Films with (100) faces: surface energy and mean nearest-neighbour distance

Below are the surface energy and mean nearest-neighbour distance of 18 films with (100) faces. All values were calculated with PET-OMat-S+D3(BJ) in UPET 0.3.1.

| crystal | crystal structure | film | surface energy (J/m²) | mean nearest-neighbour distance (Å) |
|---|---|---|---|---|
| HgCdTe2(100) | Pmn2_1 | 6.9 Å | 0.3 | 2.80 |
| ZnHg4Te5(100) | Imm2 | 4.5 Å | 0.3 | 2.71 |
| Hg5Te3Se2(100) | C2 | 20.5 Å | 0.4 | 2.67 |
| NbAs2(100) | C2/m | 4.1 Å | 1.4 | 2.60 |
| NbAsP(100) | C2/m | 16.1 Å | 1.8 | 2.55 |
| TiBrCl(100) | P4/nmm | 4.6 Å | 0.3 | 2.54 |
| NbP(100) | I4_1md | 5.0 Å | 3.3 | 2.46 |
| Zn2SeS(100) | Pmn2_1 | 5.8 Å | 0.6 | 2.32 |
| Sc3In2N5(100) | C2/m | 4.7 Å | 3.2 | 2.07 |
| SnO2(100) | rutile | 9.6 Å | 1.4 | 2.05 |
| GaInN2(100) | Pmn2_1 | 10.2 Å | 1.6 | 1.97 |
| LaAlO3(100) | I4/mcm | 5.4 Å | 1.5 | 1.95 |
| HfTiO4(100) | Pmma | 7.8 Å | 1.0 | 1.93 |
| PtF4(100) | Fdd2 | 7.0 Å | 0.9 | 1.90 |
| TiO2(100) | Pbcn | 6.9 Å | 1.5 | 1.85 |
| BiVO4(100) | I4_1/amd | 3.7 Å | 0.5 | 1.83 |
| MgSiO3(100) | C2/m | 15.5 Å | 1.3 | 1.78 |
| NaNO2(100) | Imm2 | 5.3 Å | 0.3 | 1.56 |

The largest mean nearest-neighbour distance belongs to HgCdTe2(100), at 2.80 Å, while NaNO2(100) has the smallest, at 1.56 Å. The surface energy does not follow the mean nearest-neighbour distance in any clear way for these crystals. A similar mean nearest-neighbour distance does not mean a similar surface energy here: Sc3In2N5(100) and SnO2(100) have 2.07 Å and 2.05 Å, but 3.2 J/m² and 1.4 J/m².